### Table of volume per atom and formation energy for crystals that contain nitrogen

The table lists the volume per atom and formation energy of 9 crystals that contain nitrogen, calculated with r2SCAN in the unnamed plane-wave code.

```
crystal,volume per atom (Å³),formation energy (eV/atom)
ScAlIn4As4N2 (P3m1),22.700,-0.37
AlGaBiN (Pmm2),19.498,-0.10
YScN2 (C2),13.053,-2.02
Zr5C2N3 (P-6m2),12.817,-1.07
Ti2SiN (P6_3/mmc),12.225,-1.32
Zr2Hf2CN3 (Cmmm),12.065,-1.76
B5As2P2N (R3m),11.376,-0.13
Li2Pt3SN8 (R-3m),10.839,0.65
ScTaN2 (P6_3/mmc),10.720,-1.87
```

ScAlIn4As4N2 has the largest volume per atom (22.700 Å³) and ScTaN2 the smallest volume per atom (10.720 Å³). Knowing the formation energy of a crystal here says little about its volume per atom.